The following data cover 12 crystals of space group P2_1/c. For each crystal they give the Debye temperature and Young's modulus, calculated with MACE-MPA-0 in MACE.

```
crystal	elastic Debye temperature (K)	Young's modulus (GPa)
Sn2Sb2O7	211	34.96
TaPO	285	101.60
Ca2SiO4	524	108.91
Ge2O3	449	132.53
FeTeS	366	143.22
CaLa2HfO6	409	157.76
HfTaO4	373	171.57
TaNbO4	452	200.26
MgSc2GeO6	664	219.80
TaRuO4	482	243.42
NbAlO4	675	259.52
Cd2SiGeO6	594	265.13
```

Cd2SiGeO6 shows the highest Young's modulus in the table, with 265.13 GPa. Sn2Sb2O7 lies at the other end, with 34.96 GPa. In most cases, a higher Young's modulus goes with a higher Debye temperature. A counterexample is found in HfTaO4 and Ca2SiO4. With 171.57 GPa against 108.91 GPa, HfTaO4 has the higher Young's modulus. With 373 K against 524 K, its Debye temperature is still lower than that of Ca2SiO4.